This brief collects calculated values of formation energy and volume per atom for 15 crystals of space group Cmmm that contain boron. All calculations were done with r2SCAN in the unnamed code.

| crystal | formation energy (eV/atom) | volume per atom (Å³) |
|---|---|---|
| LaWB4 | -0.485 | 11.6 |
| ThTiB4 | -0.732 | 11.4 |
| ThMoB4 | -0.602 | 11.4 |
| ThWB4 | -0.559 | 11.4 |
| ThReB4 | -0.584 | 11.2 |
| ThYNi4B4C2 | -0.553 | 11.1 |
| ThVB4 | -0.705 | 11.0 |
| Nb5B6 | -0.844 | 10.8 |
| ThFeB4 | -0.492 | 10.7 |
| Ta5B6 | -0.845 | 10.6 |
| LuGaB4 | -0.314 | 10.1 |
| Mo5B6 | -0.466 | 9.8 |
| LuAlB4 | -0.541 | 9.8 |
| ZrTiNb2B8 | -0.920 | 9.3 |
| ZrTi2NbB8 | -1.003 | 9.2 |

Across these entries, the formation energy and the volume per atom vary without an evident pattern between them. Of all entries, ZrTi2NbB8 shows the lowest formation energy, -1.003 eV/atom, while LuGaB4 shows the highest, -0.314 eV/atom. On average, the formation energy is -0.922 eV/atom for the 3 crystals that contain niobium, and -0.573 eV/atom for the rest.